Below are net spin moments per atom for 6 crystals of space group Cm that contain oxygen, as obtained from calculations with PBE+U in VASP 6.6.1. Mean atomic mass is given for reference and is fixed by the formula of each crystal.

```
crystal     net moment per atom (μB)  mean atomic mass (u)
Ta2NiPb3O9                       0.1                  79.1
Ta2CrO7                          0.2                  52.6
SrFeNiO4                         0.0                  38.0
K4NiSbO5                         0.3                  37.9
ScFe7O12                         0.2                  31.4
LiMn3O6                          1.0                  26.8
```

Net spin moment per atom and mean atomic mass tend to move in opposite directions here. Crystals with a larger net spin moment per atom mostly show a lower mean atomic mass. The tendency does not hold for Ta2NiPb3O9 compared with SrFeNiO4. With net spin moment per atom values of 0.1 μB and 0.0 μB, their mean atomic masses are 79.1 u and 38.0 u, so the mean atomic mass of Ta2NiPb3O9 is higher. The mean net spin moment per atom is 0.1 μB among the 3 crystals that contain nickel and 0.5 μB among the rest.